# Worked example: surface energy and mean nearest-neighbour distance of films with (11-20) faces that contain antimony

The table below lists the surface energy and mean nearest-neighbour distance of 13 films with (11-20) faces that contain antimony, all calculated with PET-MAD-S 1.6 in UPET.

```
crystal             crystal structure   film  surface energy (J/m²)  mean nearest-neighbour distance (Å)
PtSb2(11-20)                    P-3m1  9.8 Å                   0.88                               2.6371
Al3In2SbAs4(11-20)                R3m  6.3 Å                   0.68                               2.4945
GaBSbAs(11-20)                    R3m  3.8 Å                   0.67                               2.1546
Al4SbAs2P(11-20)                 P3m1  8.2 Å                   0.65                               2.4205
AlGaSbAs(11-20)                   R3m  8.4 Å                   0.65                               2.4904
Ga3Sb2As(11-20)                  P3m1  6.4 Å                   0.59                               2.5399
Al2GaIn2Sb5(11-20)                R3m  6.8 Å                   0.56                               2.7001
GaIn4Sb2P3(11-20)                 R3m  8.5 Å                   0.46                               2.5497
AuSbTe2(11-20)                    R3m  8.3 Å                   0.32                               2.7233
GaInSbP(11-20)                   P3m1  4.2 Å                   0.30                               2.4346
AlBSbAs(11-20)                   P3m1  3.8 Å                   0.17                               2.1404
InSb2P3(11-20)                  P-6m2  9.2 Å                   0.17                               2.4950
GaBSbN(11-20)                    P3m1  3.4 Å                   0.07                               1.7321
```

Plotting mean nearest-neighbour distance against surface energy for this table would show a scatter without a clear trend. The highest surface energy in the table belongs to PtSb2(11-20) (0.88 J/m²). The lowest belongs to GaBSbN(11-20) (0.07 J/m²). Splitting the table helps here. The 3 crystals that contain boron average 0.30 J/m² in surface energy, while the rest average 0.53 J/m².